Here are 12 crystals with the rock-salt structure with their longitudinal speed of sound, Poisson's ratio and lattice parameter a. The values come from r2SCAN+D3(BJ) calculations run in GPAW.

```json
[
  {"crystal": "CdS", "longitudinal speed of sound (km/s)": 4.841, "Poisson's ratio": 0.30, "a (Å)": 5.4196},
  {"crystal": "AgCl", "longitudinal speed of sound (km/s)": 3.420, "Poisson's ratio": 0.43, "a (Å)": 5.5029},
  {"crystal": "ZnSe", "longitudinal speed of sound (km/s)": 4.705, "Poisson's ratio": 0.28, "a (Å)": 5.2818},
  {"crystal": "CdSe", "longitudinal speed of sound (km/s)": 4.165, "Poisson's ratio": 0.29, "a (Å)": 5.6445},
  {"crystal": "CsCl", "longitudinal speed of sound (km/s)": 2.684, "Poisson's ratio": 0.32, "a (Å)": 6.9407},
  {"crystal": "NaF", "longitudinal speed of sound (km/s)": 6.037, "Poisson's ratio": 0.23, "a (Å)": 4.5782},
  {"crystal": "RbCl", "longitudinal speed of sound (km/s)": 3.250, "Poisson's ratio": 0.30, "a (Å)": 6.5495},
  {"crystal": "KH", "longitudinal speed of sound (km/s)": 4.520, "Poisson's ratio": 0.20, "a (Å)": 5.5654},
  {"crystal": "HgTe", "longitudinal speed of sound (km/s)": 2.927, "Poisson's ratio": 0.34, "a (Å)": 6.0561},
  {"crystal": "SrTe", "longitudinal speed of sound (km/s)": 3.751, "Poisson's ratio": 0.24, "a (Å)": 6.6651},
  {"crystal": "CuTe", "longitudinal speed of sound (km/s)": 3.909, "Poisson's ratio": 0.35, "a (Å)": 5.4184},
  {"crystal": "KCl", "longitudinal speed of sound (km/s)": 4.207, "Poisson's ratio": 0.28, "a (Å)": 6.2081}
]
```

CsCl has the largest lattice parameter a in the table at 6.9407 Å, and NaF the smallest at 4.5782 Å. As a rule, though with exceptions, the lattice parameter a is smaller where the longitudinal speed of sound is higher. KCl and AgCl go against this. KCl has the higher longitudinal speed of sound of the two (4.207 km/s against 3.420 km/s), yet its lattice parameter a is larger: 6.2081 Å against 5.5029 Å. The same thing happens with KH and CuTe. With 4.520 km/s, KH has the higher longitudinal speed of sound (against 3.909 km/s for CuTe), but its lattice parameter a is larger: 5.5654 Å against 5.4184 Å.